For 10 point defects in crystals that contain silicon we calculated the defect formation energy and density of states near the Fermi level with PBE, using VASP, and the results are collected in the following table.

| crystal | crystal structure | defect | defect formation energy (eV) | DOS within 0.4 eV of the Fermi level (states/eV per atom) |
|---|---|---|---|---|
| TaW3Si7Ge | Cm | W vacancy (site 1 of 3), cell of 35 atoms | 3.4 | 0.24 |
| Si4Ge3Sn | P3m1 | Si vacancy (next to 4 Si), cell of 31 atoms | 3.0 | 0.15 |
| TaW2MoSi8 | P2/m | Si vacancy (next to 1 Mo, 5 Si, 2 Ta and 2 W), cell of 23 atoms | 2.8 | 0.37 |
| TaSi3C4 | P3m1 | C vacancy (site 2 of 4), cell of 31 atoms | 2.1 | 0.30 |
| ZrCuSiAs | P4/nmm | Si-on-Cu antisite, cell of 32 atoms | 2.1 | 0.32 |
| HfTiSi4 | Amm2 | Si vacancy (site 3 of 4), cell of 29 atoms | 1.4 | 0.30 |
| Ni2SiGe | P2_1/m | Ni-on-Ge antisite, cell of 32 atoms | 1.1 | 0.41 |
| CoNiSi4 | R-3m | Ni-on-Co antisite, cell of 24 atoms | 0.5 | 0.19 |
| Si2GeSn | R3m | Ge-on-Sn antisite, cell of 52 atoms | -0.4 | 0.09 |
| Si2GeC | Cm | Si-on-C antisite, +2% biaxial strain in the (10-10) plane, cell of 32 atoms | -1.2 | 0.19 |

The Ni-on-Ge antisite in Ni2SiGe has the highest density of states near the Fermi level here, 0.41 states/eV per atom, while the Ge-on-Sn antisite in Si2GeSn has the lowest density of states near the Fermi level, 0.09 states/eV per atom. The defect formation energy does not follow the density of states near the Fermi level in any obvious direction for this set. Throughout, the defects carry no charge, and the atoms added or removed are exchanged with the pure elements.